### Elastic constant C13, shear modulus and longitudinal speed of sound of crystals of space group R-3m

The table covers 9 crystals of space group R-3m. Its columns give the elastic constant C13, shear modulus and longitudinal speed of sound, computed with PET-OMat-S in UPET 0.3.1. The mean atomic mass is not a calculated result. It follows directly from the formula.

| crystal | C13 (GPa) | mean atomic mass (u) | shear modulus (GPa) | longitudinal speed of sound (km/s) |
|---|---|---|---|---|
| SiC4 | 92 | 15.2 | 257.72 | 13.727 |
| ScAlN2 | 87 | 25.0 | 140.70 | 9.860 |
| Ta2Co9Mo | 119 | 82.4 | 117.14 | 5.729 |
| Co2Ni2Pd | 88 | 68.3 | 88.56 | 5.553 |
| Cu4Ru | 98 | 71.1 | 64.37 | 5.118 |
| PbSnS2 | 44 | 97.5 | 26.52 | 3.793 |
| Tl4C3 | 33 | 121.9 | 28.13 | 3.139 |
| HgAsSe2 | 40 | 108.4 | 11.87 | 3.009 |
| Hg2TeS | 45 | 140.2 | 13.40 | 2.752 |

The elastic constant C13 ranges from 33 GPa for Tl4C3 to 119 GPa for Ta2Co9Mo. On the whole, a crystal with a higher longitudinal speed of sound also has a higher elastic constant C13. This is a tendency, not a law. ScAlN2 and Cu4Ru break the pattern. With 9.860 km/s against 5.118 km/s, ScAlN2 has the higher longitudinal speed of sound. Its elastic constant C13 of 87 GPa is lower than the 98 GPa of Cu4Ru. SiC4 and Ta2Co9Mo also break the pattern. SiC4 has the higher longitudinal speed of sound, at 13.727 km/s against 5.729 km/s. Yet its elastic constant C13 is lower: 92 GPa against 119 GPa.